## Computed density and volume per atom of selected crystals that contain lithium

This table gives the density and volume per atom of 14 crystals that contain lithium, as obtained from MACE-MPA-0 calculations carried out in MACE 0.3.16. The column with the mean atomic mass contains no calculated values. These follow from the formula of each crystal. Whether all of these crystals can be made is not something these calculations show, and some exist only on paper.

| crystal | structure | mean atomic mass (u) | density (g/cm³) | volume per atom (Å³) |
|---|---|---|---|---|
| Li4AlAgAu2 | R-3m | 69.6 | 7.62 | 15.163 |
| Li2AgSn | F-43m | 60.1 | 5.61 | 17.793 |
| Ba2LiReO6 | Fm-3m | 56.4 | 6.70 | 13.976 |
| LiOsSn2O6 | Fm-3m | 53.1 | 7.00 | 12.589 |
| Li2Ta3MnO8 | R3m | 52.8 | 7.32 | 11.982 |
| Na2LiGa3Se3S3 | P31m | 49.6 | 4.12 | 19.982 |
| LiFeAs | P4/nmm | 45.9 | 5.31 | 14.351 |
| Cs2Li2SiO4 | P-1 | 41.3 | 4.09 | 16.760 |
| LiTaNbHO6 | R3 | 37.8 | 5.65 | 11.112 |
| KLi3PbO4 | P-1 | 36.8 | 4.73 | 12.920 |
| Li3Zn2 | R-3m | 30.3 | 3.29 | 15.297 |
| Li2Sc2SiGe3O12 | P1 | 27.1 | 3.66 | 12.297 |
| LiMg6GaO8 | P4/mmm | 21.9 | 3.81 | 9.554 |
| LiS | P6_3/mmc | 19.5 | 1.97 | 16.440 |

In most cases, a higher mean atomic mass goes together with a higher density. A comparison of Li2AgSn with Li2Ta3MnO8 runs against this tendency: Li2AgSn has a higher mean atomic mass (60.1 u against 52.8 u), and yet its density, 5.61 g/cm³, is lower than the 7.32 g/cm³ of Li2Ta3MnO8. The volume per atom is 17.793 Å³ for Li2AgSn and 11.982 Å³ for Li2Ta3MnO8. Since density is mean atomic mass over volume per atom, this larger volume makes Li2AgSn the less dense crystal even though its atoms are heavier on average. Na2LiGa3Se3S3 and LiTaNbHO6 are likewise an exception, since Na2LiGa3Se3S3 has the higher mean atomic mass, 49.6 u compared with 37.8 u, but a density that is lower: 4.12 g/cm³ compared with 5.65 g/cm³. Na2LiGa3Se3S3 is less dense than LiTaNbHO6 despite its heavier atoms. The reason is the volume per atom, 19.982 Å³ compared with 11.112 Å³, and because density is mean atomic mass divided by this volume, nothing else is needed to explain it. The density ranges from 1.97 g/cm³ for LiS to 7.62 g/cm³ for Li4AlAgAu2.